Crystals of space group I4/mmm that contain barium: density and volume per atom

Each of the 12 crystals of space group I4/mmm that contain barium in the table was calculated with PBE in the unnamed plane-wave code, and the rows give the resulting density and volume per atom.

```
crystal   density (g/cm³)  volume per atom (Å³)
CsBa3                3.15                  71.9
Ba                   3.68                  62.0
BaMg2B2              3.77                  18.3
Ba2Sc                3.92                  45.2
Ba2H                 4.36                  35.0
BaH                  4.69                  24.5
BaO2                 5.52                  17.0
Ba2Au                6.28                  41.6
BaCd3Se4             6.52                  25.2
BaAg2As2             6.97                  24.0
BaRu3               10.25                  17.8
BaHf3H2             10.40                  17.9
```

- Of all crystals in the table, CsBa3 has the largest volume per atom, at 71.9 Å³, and BaO2 the smallest, at 17.0 Å³.
- As a rule, where the volume per atom is larger, the density is lower.
- The tendency does not hold for Ba2Au compared with BaMg2B2. With 41.6 Å³ its volume per atom is larger than the 18.3 Å³ of BaMg2B2, while its density of 6.28 g/cm³ is higher than 3.77 g/cm³.
- Although Ba2Au has the larger volume per atom, it is the denser of the two because its atoms are heavier on average: 157 u against 42 u for BaMg2B2.